**Table of formation energy and mean nearest-neighbour distance for crystals that contain indium**

Below you find the formation energy and mean nearest-neighbour distance for 8 crystals that contain indium. The numbers are calculated values. We used PBEsol in SIESTA 5.4.2. No calculation is behind the mean atomic mass. You can read it off the formula. One caution: whether all of these crystals can actually be made is not something these calculations show. Some exist only on paper.

```
crystal             formation energy (eV/atom)  mean nearest-neighbour distance (Å)  mean atomic mass (u)
SrIn2 (P6_3/mmc)                        -0.561                                3.096                105.75
InAgSn (Cm)                              0.014                                2.851                113.80
In7CuAu4 (P-43m)                        -0.102                                2.780                137.93
In2SbAs (P3m1)                          -0.108                                2.697                106.58
In4B2Sb3As3 (C2)                         0.079                                2.355                 89.25
YSc2InN4 (P2/m)                         -1.651                                2.278                 43.71
Al3In3As2N4 (P3m1)                      -0.379                                2.129                 52.61
Ga2InCuO4 (P-6m2)                       -1.469                                1.980                 47.73
```

Crystals with a higher mean atomic mass tend to have a larger mean nearest-neighbour distance as well. Compare In7CuAu4 with SrIn2. The mean atomic mass is 137.93 u for In7CuAu4 and 105.75 u for SrIn2. By the tendency, you would expect the opposite of what we find: the mean nearest-neighbour distance of In7CuAu4 is smaller, 2.780 Å against 3.096 Å. Of all crystals here, SrIn2 has the largest mean nearest-neighbour distance: 3.096 Å. Ga2InCuO4 has the smallest mean nearest-neighbour distance: 1.980 Å.